Crystals of space group Pm: minimum direct gaps

This table lists the minimum direct gaps of 10 crystals of space group Pm, which I calculated with PBE0@PBE in GPAW. Before these calculations, the crystal structures were relaxed with rev-vdW-DF2. Note on the mean atomic mass: it is derived from the formula, not from the calculations.

```
crystal      minimum direct gap (eV)  mean atomic mass (u)
Pb4TeSeS2                       1.28                   137
Mo4Te7Se                        1.79                   113
WMo3Te5S3                       2.11                   100
Ge3PbSe3S                       1.82                    87
Zn5Sn3TeSe7                     2.72                    85
Ge8Se7S                         1.84                    73
WSiBi2O8                        4.13                    63
WSiSb2O8                        4.44                    49
WSiAs2O8                        4.48                    41
WSiP2O8                         3.21                    33
```

Most crystals with a higher mean atomic mass come out with a smaller minimum direct gap. Against this tendency, the minimum direct gap of WSiSb2O8 (4.44 eV) is larger than that of WSiP2O8 (3.21 eV), although WSiSb2O8 has a higher mean atomic mass (49 u against 33 u). I split the table into the 4 crystals that contain oxygen and the others. The mean minimum direct gap is 4.07 eV for the first group and 1.93 eV for the second.